# Point defects in crystals that contain copper, calculated maximum shift of a host atom and outward shift of the neighbours

Each row gives maximum shift of a host atom and outward shift of the neighbours for one of 20 point defects in crystals that contain copper. The numbers were calculated with PBEsol, using the unnamed plane-wave code.

\begin{tabular}{lrrrr}
\hline
crystal & crystal structure & defect & max. shift of a host atom (Å) & mean outward shift of neighbours (Å) \\
\hline
Ba2CuHgS4 & P4/mmm & Hg-on-S antisite (5-fold site), cell of 32 atoms & 1.626 & 0.00 \\
In2CuAgTe2Se2 & C2 & Te vacancy, cell of 31 atoms & 1.042 & -0.38 \\
CsCuC2 & P4\_2/mmc & C vacancy, cell of 31 atoms & 0.592 & -0.59 \\
NaCu7O4 & C2/m & O vacancy (4-fold site), cell of 23 atoms & 0.415 & -0.30 \\
CuAgHgSnTe4 & I-4 & Sn vacancy, cell of 31 atoms & 0.366 & -0.36 \\
SrCaCu2P2 & P-3m1 & Ca-on-Cu antisite, cell of 24 atoms & 0.303 & 0.12 \\
Ni2Cu3AgSn2 & Pm & Sn-on-Ni antisite (site 2 of 2), cell of 32 atoms & 0.293 & 0.10 \\
ScIn2Cu3O6 & C2/m & In vacancy, cell of 35 atoms & 0.289 & 0.26 \\
CuAgBr2 & P-4m2 & Ag-on-Cu antisite, cell of 32 atoms & 0.218 & 0.22 \\
YCu & CsCl type & Y vacancy, cell of 31 atoms & 0.209 & 0.18 \\
AlCu & C2/m & Al vacancy (next to 6 Al and 6 Cu), cell of 29 atoms & 0.150 & -0.06 \\
CuPd2Sn & Pmmm & Cu vacancy (next to 8 Pd and 4 Sn), cell of 31 atoms & 0.132 & -0.01 \\
CuAuSn2 & P3m1 & Cu-on-Sn antisite (site 4 of 6), cell of 36 atoms & 0.105 & -0.06 \\
AlIn2Cu3O6 & C2/m & Al-on-Cu antisite (4-fold site), cell of 36 atoms & 0.098 & -0.02 \\
CoCuPt2 & Pmmm & Pt vacancy, cell of 31 atoms & 0.093 & -0.05 \\
CuPd3 & I4/mmm & Pd vacancy (site 1 of 2), cell of 31 atoms & 0.083 & -0.04 \\
Cu4Pt & Immm & Pt-on-Cu antisite (next to 8 Cu and 4 Pt), cell of 35 atoms & 0.077 & 0.04 \\
AlCoNiCu & I-4m2 & Co-on-Al antisite, cell of 32 atoms & 0.062 & -0.03 \\
MnInCu4 & P6\_3mc & Cu-on-Mn antisite, cell of 36 atoms & 0.062 & -0.01 \\
Co3CuN & Pm-3m & Cu vacancy, cell of 34 atoms & 0.013 & 0.01 \\
\hline
\end{tabular}

The maximum shift of a host atom ranges from 0.013 Å for the Cu vacancy in Co3CuN to 1.626 Å for the Hg-on-S antisite in Ba2CuHgS4. Sorting by outward shift of the neighbours does not bring any clear order into the maximum shift of a host atom.